# The elastic constant C12, density and longitudinal speed of sound of crystals of space group P3m1 that contain sulfur

The calculations cover 12 crystals of space group P3m1 that contain sulfur. They were run with MACE-MPA-0+D3(BJ) in MACE 0.3.16. The table collects the resulting elastic constant C12, density and longitudinal speed of sound. Keep one limit in mind. Such calculations cannot show that every crystal here can be made. Some have only been described on paper.

| crystal | C12 (GPa) | density (g/cm³) | longitudinal speed of sound (km/s) |
|---|---|---|---|
| Zn3Cd3Se5S | 45.38 | 5.28 | 3.850 |
| Zn3Cd2HgS6 | 51.82 | 5.03 | 4.239 |
| Zn5CdSe2S4 | 56.53 | 4.68 | 4.693 |
| MgHgS2 | 52.36 | 4.96 | 3.839 |
| Mg3Cd3Se5S | 42.53 | 4.31 | 3.892 |
| Mg2Zn3HgS6 | 54.68 | 4.11 | 4.824 |
| Hg3SeS2 | 42.06 | 7.56 | 2.957 |
| BeCdSeS | 48.71 | 4.60 | 4.656 |
| Be3Cd3Se5S | 45.78 | 5.01 | 3.950 |
| ZnHg2Te2S | 39.83 | 6.97 | 2.750 |
| Zn2Cd2TeSe2S | 41.75 | 5.32 | 3.714 |
| MgBeHg2S4 | 45.80 | 5.32 | 3.894 |

Hg3SeS2 has the highest density here, 7.56 g/cm³. Mg2Zn3HgS6 has the lowest, 4.11 g/cm³. The density and the longitudinal speed of sound tend to move in opposite directions. A higher density mostly comes with a lower longitudinal speed of sound. Zn3Cd2HgS6 and Mg3Cd3Se5S do not fit the tendency. Zn3Cd2HgS6 has a higher density (5.03 g/cm³, against 4.31 g/cm³ for Mg3Cd3Se5S). Its longitudinal speed of sound is higher all the same (4.239 km/s, against 3.892 km/s). Likewise, compare MgBeHg2S4 with MgHgS2. The density of MgBeHg2S4 is 5.32 g/cm³, and that of MgHgS2 is 4.96 g/cm³. The higher density belongs to MgBeHg2S4. The longitudinal speed of sound of MgBeHg2S4 is nevertheless higher, with 3.894 km/s against 3.839 km/s. The 7 crystals that contain cadmium have a mean density of 4.89 g/cm³. The others have a mean of 5.78 g/cm³.